Below are the minimum optical phonon frequency and density of 9 crystals of space group Imm2 that contain selenium. None of these values is measured: each was calculated with PBEsol, using the unnamed plane-wave code.

```
crystal      min. optical phonon at Γ (cm⁻¹)  density (g/cm³)
Hg3TeSeS                                  16            7.906
Hg3SeS2                                   23            7.790
GeBi2Te3Se                               -57            7.120
MgSn2Pb2Se5                              -34            6.800
Cd3TeSeS                                  34            5.535
Zn3TeSeS                                  55            5.233
Be4CdSe4S                                 53            4.526
MgCd2SeS2                                 52            4.330
MgBe4Se4S                                 67            3.786
```

MgBe4Se4S has the highest minimum optical phonon frequency in the table, at 67 cm⁻¹, whereas the lowest minimum optical phonon frequency belongs to GeBi2Te3Se, at -57 cm⁻¹. There is a general tendency for the minimum optical phonon frequency to fall as the density rises: a higher density mostly goes with a lower minimum optical phonon frequency. The trend does not hold everywhere. Compare Hg3TeSeS and GeBi2Te3Se, with a density of 7.906 g/cm³ and 7.120 g/cm³ respectively. Although Hg3TeSeS has the higher density, its minimum optical phonon frequency of 16 cm⁻¹ is higher than the -57 cm⁻¹ found for GeBi2Te3Se. Hg3SeS2 and MgSn2Pb2Se5 also go against the trend. The density of Hg3SeS2 is higher than that of MgSn2Pb2Se5 (7.790 g/cm³ and 6.800 g/cm³ respectively), but the minimum optical phonon frequency of Hg3SeS2, at 23 cm⁻¹, is higher than the -34 cm⁻¹ found for MgSn2Pb2Se5. The minimum optical phonon frequency decreases steadily along the series Zn3TeSeS 55 cm⁻¹, Cd3TeSeS 34 cm⁻¹, Hg3TeSeS 16 cm⁻¹, in which a single element is replaced by the next one down its group. In the table of phonon frequencies, a negative value is the usual way of writing an imaginary frequency. An imaginary frequency means that the structure is not stable in this form.